## Table of Fermi velocity, density and lattice parameter a for crystals of the CsCl type that contain rhodium

This page collects the Fermi velocity, density and lattice parameter a of 6 crystals of the CsCl type that contain rhodium, as calculated with PBE in VASP. The mean atomic mass was worked out from the formula of each crystal, not from the calculations.

```
crystal,mean Fermi velocity (×10⁵ m/s),density (g/cm³),mean atomic mass (u),a (Å)
TiRh,3.383,8.329,75.4,3.109
ZrRh,5.404,9.001,97.1,3.296
MnRh,3.891,9.398,78.9,3.033
CoRh,3.128,10.279,80.9,2.968
CuRh,3.248,10.465,83.2,2.978
RhW,3.912,15.488,143.4,3.133
```

The lattice parameter a ranges from 2.968 Å for CoRh up to 3.296 Å for ZrRh. The Fermi velocity and the lattice parameter a go roughly together in this table, in that a higher Fermi velocity usually comes with a larger lattice parameter a. Comparing MnRh and TiRh shows an exception. The Fermi velocity is higher for MnRh (3.891 ×10⁵ m/s) than for TiRh (3.383 ×10⁵ m/s). The lattice parameter a, however, is smaller for MnRh (3.033 Å) than for TiRh (3.109 Å). The densities are from PBE, which usually gives slightly larger volumes than measured and hence slightly lower densities.